Computed surface energy, density of states near the Fermi level and net spin moment per atom of selected films that contain manganese

Calculations with PBEsol in VASP 6.6.1 provided the surface energy, density of states near the Fermi level and net spin moment per atom of the 17 films that contain manganese in the table.

\begin{tabular}{lrrrrr}
\hline
crystal & crystal structure & film & surface energy (J/m²) & DOS within 0.2 eV of the Fermi level (states/eV per atom) & net moment per atom (μB) \\
\hline
RbMnSb(100) & P4/nmm & 6.9 Å & 0.312 & 0.581 & 1.00 \\
MnSe(10-10) & NiAs type & 6.5 Å & 0.578 & 0.554 & 2.01 \\
Mn2ZnS3(001) & Immm & 21.4 Å & 0.755 & 0.482 & 1.45 \\
MnFeSeS(11-20) & R3m & 5.2 Å & 0.804 & 0.780 & 1.34 \\
MnCuAs(100) & P4/nmm & 7.1 Å & 1.119 & 0.625 & 1.02 \\
Mn2Ga5(100) & P4/mbm & 13.0 Å & 1.371 & 0.446 & 0.65 \\
Mn2As(100) & P4/nmm & 7.1 Å & 1.624 & 0.740 & 1.74 \\
MnAs(001) & Pnma & 8.9 Å & 1.626 & 0.733 & 1.03 \\
Mn2ZnNi(110) & P4/mmm & 8.2 Å & 1.828 & 0.679 & 1.95 \\
MnFeNiPt(110) & P4mm & 11.4 Å & 2.278 & 0.817 & 1.88 \\
MnCo3(110) & P4/mmm & 3.9 Å & 2.493 & 0.869 & 2.19 \\
TiVMnCo(110) & P4mm & 8.2 Å & 2.600 & 0.838 & 0.00 \\
MnBe2Co(110) & Heusler & 3.7 Å & 2.705 & 0.626 & 1.01 \\
MnFe2Co(110) & P4/mmm & 3.9 Å & 2.907 & 1.407 & 2.51 \\
NbMnP(010) & Pnma & 5.4 Å & 2.911 & 0.981 & 0.61 \\
V2MnFe(110) & P4/mmm & 8.0 Å & 3.004 & 0.928 & 0.03 \\
Mn2AlB2(100) & Cmmm & 8.6 Å & 3.569 & 0.637 & 0.53 \\
\hline
\end{tabular}

- With some exceptions, the crystals with a higher surface energy are also those with a higher density of states near the Fermi level.
- Although the surface energy of Mn2AlB2(100) (3.569 J/m²) is higher than that of MnCo3(110) (2.493 J/m²), the density of states near the Fermi level of Mn2AlB2(100) (0.637 states/eV per atom) is lower than that of MnCo3(110) (0.869 states/eV per atom).
- MnBe2Co(110) and MnFeSeS(11-20) also depart from the trend. MnBe2Co(110) has the higher surface energy (2.705 J/m² against 0.804 J/m²) but the lower density of states near the Fermi level (0.626 states/eV per atom against 0.780 states/eV per atom).